In VASP 6.6.1, we ran PBEsol calculations on 14 films that contain magnesium. The table holds the resulting mean nearest-neighbour distance and band gap.

```
crystal,crystal structure,film,mean nearest-neighbour distance (Å),band gap (eV)
MgAg2(001),Cmcm,11.9 Å,2.83,0.0
Mg9In6Sn5(0001),–,"13 Å, In at the surface",3.07,0.0
MgIr2Si(110),Heusler,8.4 Å,2.53,0.0
Mg5In(10-10),P-62m,4.8 Å,3.10,0.0
MgAlIn(010),–,"9 Å, Al at the surface",2.90,0.0
MgPb(100),C2/m,21.9 Å,3.14,0.0
CaLi4MgSi2(11-20),R3m,6.7 Å,2.62,0.2
Mg4CdO5(10-10),–,"14 Å, Cd at the surface",1.98,1.5
Mg2Cd3Te5(11-20),R3m,6.9 Å,2.76,1.8
MgCdSe2(11-20),P3m1,8.5 Å,2.55,2.0
MgCd3Se2S2(010),Cm,4.2 Å,2.45,2.3
MgCdSeS(11-20),P3m1,6.2 Å,2.46,2.3
MgCdF4(100),Cmmm,13.9 Å,2.03,3.1
Na2MgCl4(100),Pbam,17.2 Å,2.55,4.0
```

On the whole, the band gap falls as the mean nearest-neighbour distance rises: where the mean nearest-neighbour distance is larger, the band gap is mostly smaller. One exception is Na2MgCl4(100), whose mean nearest-neighbour distance of 2.55 Å is larger than the 1.98 Å of Mg4CdO5(10-10), whilst its band gap, 4.0 eV, is larger than 1.5 eV. Compare MgIr2Si(110) and MgCdSe2(11-20). Their mean nearest-neighbour distance is almost equal, at 2.53 Å and 2.55 Å, while the band gap is 0.0 eV for MgIr2Si(110) and 2.0 eV for MgCdSe2(11-20). Of all crystals in the table, MgPb(100) has the largest mean nearest-neighbour distance (3.14 Å), and Mg4CdO5(10-10) has the smallest mean nearest-neighbour distance (1.98 Å).